This page collects calculated volume per atom and effective electron mass for 8 crystals that contain strontium. The calculations used r2SCAN as implemented in VASP 6.6.1.

| crystal | volume per atom (Å³) | electron mass (mₑ) |
|---|---|---|
| SrHfSi3O9 (P-6c2) | 13.6 | 0.520 |
| Sr2CaMgC4O12 (Pm) | 11.7 | 1.829 |
| BaSrZr2O6 (P4/mmm) | 14.6 | 0.515 |
| SrGeTeS6 (P312) | 25.0 | 0.289 |
| Sr2ZrSnO6 (P4/mbm) | 13.6 | 0.380 |
| SrCa2Te3 (P-3m1) | 34.3 | 0.361 |
| Sr2VInO6 (Fm-3m) | 12.7 | 2.298 |
| SrMoSnO6 (P312) | 14.5 | 0.850 |

The volume per atom mostly runs against the effective electron mass. A crystal whose effective electron mass is larger usually has a smaller volume per atom. SrMoSnO6 and Sr2ZrSnO6 break the pattern. SrMoSnO6 has the larger effective electron mass, 0.850 mₑ to 0.380 mₑ, but its volume per atom is larger, 14.5 Å³ to 13.6 Å³. At the two ends of the effective electron mass range are Sr2VInO6, with 2.298 mₑ, and SrGeTeS6, with 0.289 mₑ.